Results for crystals of three elements: mean nearest-neighbour distance and density

This table holds calculated mean nearest-neighbour distance and density for 16 crystals of three elements. The calculations were done in VASP at the r2SCAN level. The mean atomic mass in the table is not a result of the calculations. It follows directly from the formula.

```json
[
  {"crystal": "Li7NbO6 (R3)", "mean atomic mass (u)": 16.96, "mean nearest-neighbour distance (Å)": 1.9122, "density (g/cm³)": 3.091},
  {"crystal": "ZrTi6N7 (C2/m)", "mean atomic mass (u)": 34.03, "mean nearest-neighbour distance (Å)": 2.1029, "density (g/cm³)": 5.693},
  {"crystal": "Al3GaP4 (P-43m)", "mean atomic mass (u)": 34.32, "mean nearest-neighbour distance (Å)": 2.3675, "density (g/cm³)": 2.788},
  {"crystal": "CdSiO3 (C2/m)", "mean atomic mass (u)": 37.70, "mean nearest-neighbour distance (Å)": 1.8079, "density (g/cm³)": 5.837},
  {"crystal": "ZrTiSi4 (C2/m)", "mean atomic mass (u)": 41.91, "mean nearest-neighbour distance (Å)": 2.5148, "density (g/cm³)": 4.479},
  {"crystal": "Zr2BC2 (I4/mmm)", "mean atomic mass (u)": 43.46, "mean nearest-neighbour distance (Å)": 1.8156, "density (g/cm³)": 5.985},
  {"crystal": "LuB2C2 (P4/mbm)", "mean atomic mass (u)": 44.12, "mean nearest-neighbour distance (Å)": 1.7364, "density (g/cm³)": 7.535},
  {"crystal": "TiWO4 (Pmn2_1)", "mean atomic mass (u)": 49.28, "mean nearest-neighbour distance (Å)": 1.9428, "density (g/cm³)": 7.537},
  {"crystal": "LiAg3Cl4 (P-43m)", "mean atomic mass (u)": 59.04, "mean nearest-neighbour distance (Å)": 2.4513, "density (g/cm³)": 3.927},
  {"crystal": "LaZr3Si4 (Pm)", "mean atomic mass (u)": 65.62, "mean nearest-neighbour distance (Å)": 2.6360, "density (g/cm³)": 5.556},
  {"crystal": "Sc3TlB (Pm-3m)", "mean atomic mass (u)": 70.01, "mean nearest-neighbour distance (Å)": 2.5340, "density (g/cm³)": 5.670},
  {"crystal": "LaRu2As2 (I4/mmm)", "mean atomic mass (u)": 98.18, "mean nearest-neighbour distance (Å)": 2.6026, "density (g/cm³)": 8.540},
  {"crystal": "GeSnTe4 (Cmc2_1)", "mean atomic mass (u)": 116.96, "mean nearest-neighbour distance (Å)": 2.7681, "density (g/cm³)": 5.873},
  {"crystal": "In4CuAu (I422)", "mean atomic mass (u)": 119.97, "mean nearest-neighbour distance (Å)": 2.8442, "density (g/cm³)": 9.511},
  {"crystal": "TaPdGe (P4/nmm)", "mean atomic mass (u)": 120.00, "mean nearest-neighbour distance (Å)": 2.6178, "density (g/cm³)": 11.815},
  {"crystal": "Pt4SiGe3 (I4mm)", "mean atomic mass (u)": 128.29, "mean nearest-neighbour distance (Å)": 2.4781, "density (g/cm³)": 13.587}
]
```

- The largest mean nearest-neighbour distance in the table belongs to In4CuAu, at 2.8442 Å. The smallest belongs to LuB2C2, at 1.7364 Å.
- On the whole, a larger mean nearest-neighbour distance goes together with a higher mean atomic mass in this table.
- Compare ZrTi6N7 with LuB2C2. The mean nearest-neighbour distance of ZrTi6N7 is larger (2.1029 Å against 1.7364 Å), while its mean atomic mass is lower (34.03 u against 44.12 u), contrary to the tendency.
- Another such case is LaZr3Si4 compared with Pt4SiGe3. The mean nearest-neighbour distance of LaZr3Si4, 2.6360 Å, is larger than the 2.4781 Å found for Pt4SiGe3, yet the mean atomic mass of LaZr3Si4 (65.62 u) is lower than that of Pt4SiGe3 (128.29 u).
- Compare LaZr3Si4 and TaPdGe. Their mean nearest-neighbour distance is close (2.6360 Å against 2.6178 Å), their mean atomic mass is not (65.62 u against 120.00 u).